Listed below are the band gaps of 10 crystals that contain oxygen, as calculated with G0W0@PBE in VASP 6.6.1. The crystal structures had been relaxed with PBEsol before these calculations. The column with the mean atomic mass needs no calculation, since the formula alone determines it.

```
crystal    structure  mean atomic mass (u)  band gap (eV)
SiGeN2O           Cc                  28.9            6.0
SiGeO4           I-4                  27.5            7.9
AlBiO3          P4mm                  56.8            2.8
ScInO3          P3m1                  41.6            3.4
NaCoO2          R-3m                  28.5            1.9
HfO2            Pa-3                  70.2            5.4
AlGaCu2O4       C2/m                  36.0            2.6
BaSrTi2O6       Pmm2                  41.7            3.5
MgZn3O4         Amm2                  35.6            2.8
KSrGeO3F       P-6m2                  38.0            5.2
```

Looking at the band gap column, the values range from 1.9 eV for NaCoO2 up to 7.9 eV for SiGeO4. There is no clear connection between the band gap and the mean atomic mass of these crystals. The mean band gap is 6.4 eV for the 3 crystals that contain germanium and 3.2 eV for all others.